### Band gap and mean nearest-neighbour distance across a set of single layers that contain selenium

Here are the band gap and mean nearest-neighbour distance I got for 13 single layers that contain selenium. All values were calculated in GPAW 26.7.0 with PBEsol.

```
crystal        band gap (eV)  mean nearest-neighbour distance (Å)
TaSe2                    0.0                                2.587
Ti2TeSeS2                0.0                                2.470
TiGe3Se4S4               0.0                                2.432
ZrTiSe2S2                0.0                                2.485
Pt2Sn2TeSe3S4            0.4                                2.480
Sc2Se2S                  1.1                                2.604
Mo3Te5Se                 1.3                                2.621
AlGaTeSe                 1.4                                2.514
Mo3Te2Se4                1.4                                2.558
Sn3Se2S2O2               1.6                                2.334
W2MoTeSe3S2              1.6                                2.480
Ga8Te3Se5                1.6                                2.487
Ga6TeSe5                 2.0                                2.472
```

In this table the mean nearest-neighbour distance and the band gap showed no clear relation. Mo3Te5Se had the largest mean nearest-neighbour distance in the table (2.621 Å), and Sn3Se2S2O2 had the smallest mean nearest-neighbour distance (2.334 Å).